**Point defects in crystals that contain indium, with outward shift of the neighbours, defect formation energy and maximum shift of a host atom**

Given below are outward shift of the neighbours, defect formation energy and maximum shift of a host atom of 9 point defects in crystals that contain indium, as calculated with PBEsol using VASP.

```json
[
  {"crystal": "AlIn2Sb2As", "crystal structure": "P3m1", "defect": "In-on-Sb antisite (next to 3 Al and 1 In), cell of 24 atoms", "mean outward shift of neighbours (Å)": 0.01, "defect formation energy (eV)": 1.67, "max. shift of a host atom (Å)": 0.096},
  {"crystal": "Ga2In3As5", "crystal structure": "R3m", "defect": "In-on-As antisite (site 5 of 5), cell of 30 atoms", "mean outward shift of neighbours (Å)": 0.10, "defect formation energy (eV)": 1.81, "max. shift of a host atom (Å)": 0.118},
  {"crystal": "AlGaIn2Sb4", "crystal structure": "P-4m2", "defect": "In-on-Ga antisite, cell of 32 atoms", "mean outward shift of neighbours (Å)": 0.12, "defect formation energy (eV)": 0.06, "max. shift of a host atom (Å)": 0.125},
  {"crystal": "GaInS3", "crystal structure": "R32", "defect": "In-on-Ga antisite, cell of 30 atoms", "mean outward shift of neighbours (Å)": 0.11, "defect formation energy (eV)": 0.00, "max. shift of a host atom (Å)": 0.142},
  {"crystal": "In2SeS", "crystal structure": "–", "defect": "S vacancy, sheet, cell of 35 atoms", "mean outward shift of neighbours (Å)": -0.25, "defect formation energy (eV)": 2.42, "max. shift of a host atom (Å)": 0.283},
  {"crystal": "Ga3InSb4", "crystal structure": "P-4m2", "defect": "Sb-on-Ga antisite (site 1 of 2), cell of 32 atoms", "mean outward shift of neighbours (Å)": 0.24, "defect formation energy (eV)": 1.56, "max. shift of a host atom (Å)": 0.305},
  {"crystal": "Ga2InP3", "crystal structure": "P3m1", "defect": "P vacancy (next to 4 Ga), cell of 23 atoms", "mean outward shift of neighbours (Å)": -0.11, "defect formation energy (eV)": 3.11, "max. shift of a host atom (Å)": 0.432},
  {"crystal": "Al3In2SbAs4", "crystal structure": "R3m", "defect": "In vacancy (next to 3 As and 1 Sb), cell of 29 atoms", "mean outward shift of neighbours (Å)": -0.40, "defect formation energy (eV)": 2.95, "max. shift of a host atom (Å)": 0.482},
  {"crystal": "GaInTeSe", "crystal structure": "–", "defect": "In vacancy, sheet, cell of 35 atoms", "mean outward shift of neighbours (Å)": -0.83, "defect formation energy (eV)": 1.98, "max. shift of a host atom (Å)": 1.283}
]
```

- The defect formation energy ranges from 0.00 eV for the In-on-Ga antisite in GaInS3 to 3.11 eV for the P vacancy in Ga2InP3.
- A tendency is seen: as the outward shift of the neighbours rises, the defect formation energy mostly falls.
- The trend is not followed by the P vacancy in Ga2InP3 and the In vacancy in GaInTeSe. The outward shift of the neighbours of the P vacancy in Ga2InP3 is larger (-0.11 Å, against -0.83 Å for the In vacancy in GaInTeSe), while the defect formation energy of the P vacancy in Ga2InP3, at 3.11 eV, is higher than the 1.98 eV of the In vacancy in GaInTeSe.
- A further exception is found for the Sb-on-Ga antisite in Ga3InSb4 and the In-on-Ga antisite in GaInS3: the Sb-on-Ga antisite in Ga3InSb4 has the larger outward shift of the neighbours (0.24 Å against 0.11 Å), yet its defect formation energy is higher than that of the In-on-Ga antisite in GaInS3 (1.56 eV against 0.00 eV).

The defects are neutral. Their energies are for atoms exchanged with the pure elements.